# Calculated maximum atomic spin moment, volume per atom and formation energy of crystals that contain lanthanum

For 8 crystals that contain lanthanum, the maximum atomic spin moment, volume per atom and formation energy were calculated with PBE, using VASP. The values are collected below. The column for mean atomic mass is taken from the formula alone.

| crystal | structure | mean atomic mass (u) | max. spin moment of an atom (μB) | volume per atom (Å³) | formation energy (eV/atom) |
|---|---|---|---|---|---|
| LaNiSiGe | Pnma | 74.6 | 0.0 | 19.0 | -0.75 |
| La3Ni2Ge3 | Cmcm | 94.0 | 0.0 | 22.1 | -0.72 |
| La2Ga9Ni3 | Cmcm | 77.2 | 0.0 | 17.3 | -0.49 |
| LaCo9Ge4 | I4/mcm | 68.6 | 1.2 | 13.2 | -0.27 |
| La3Ni13C2 | P6/mmm | 66.9 | 0.0 | 13.4 | -0.23 |
| La7Fe4Ni12 | I-42m | 82.6 | 2.3 | 17.2 | -0.22 |
| LaMn12Be | Fm-3c | 57.7 | 0.0 | 12.3 | 0.04 |
| La2Mn13Fe4B2 | C2/m | 58.9 | 2.9 | 13.2 | 0.05 |

The formation energy and the volume per atom tend to run against each other. A higher formation energy usually comes with a smaller volume per atom. One case against the tendency: La7Fe4Ni12 has a formation energy of -0.22 eV/atom and LaCo9Ge4 one of -0.27 eV/atom, but the volume per atom of La7Fe4Ni12 (17.2 Å³) is larger than that of LaCo9Ge4 (13.2 Å³). The highest formation energy in the set belongs to La2Mn13Fe4B2 at 0.05 eV/atom, the lowest to LaNiSiGe at -0.75 eV/atom. The 5 crystals that contain nickel have a mean formation energy of -0.48 eV/atom, the others one of -0.06 eV/atom.